**Net spin moments per atom of selected crystals of four elements**

For 12 crystals of four elements I calculated net spin moments per atom with PBEsol. The runs were done in GPAW, and the results are in the table. The mean atomic mass is not a calculated result. It follows directly from the formula.

```
crystal,structure,mean atomic mass (u),net moment per atom (μB)
Ta4CoRuMo2,R-3m,134.5,0.14
La2Zn2CoNi7,P-6m2,73.2,0.13
Mn2FeNi12Pt,Pmmm,66.6,1.03
MnGaFeAs,P2_1,63.9,0.75
Cs4MnAs2Cl12,R-3m,61.1,0.26
CrFeCo4Ge2,R-3m,61.1,1.24
HfTiTa2O8,Cmm2,59.7,0.13
HfTi2WO8,C222,48.8,0.13
Nb2VMoO8,Pm,38.4,0.14
Mn3Co3SO5,P31m,37.8,1.50
Ti2Cr2CN3,Cmm2,31.7,0.46
TiNbV2O8,Pmmm,30.9,0.23
```

I see no consistent connection between mean atomic mass and net spin moment per atom in these data. Nb2VMoO8 and Mn3Co3SO5 have nearly the same mean atomic mass (38.4 u and 37.8 u) but clearly different net spin moment per atom (0.14 μB and 1.50 μB). The 3 crystals that contain iron have a mean net spin moment per atom of 1.01 μB, the rest a mean of 0.35 μB.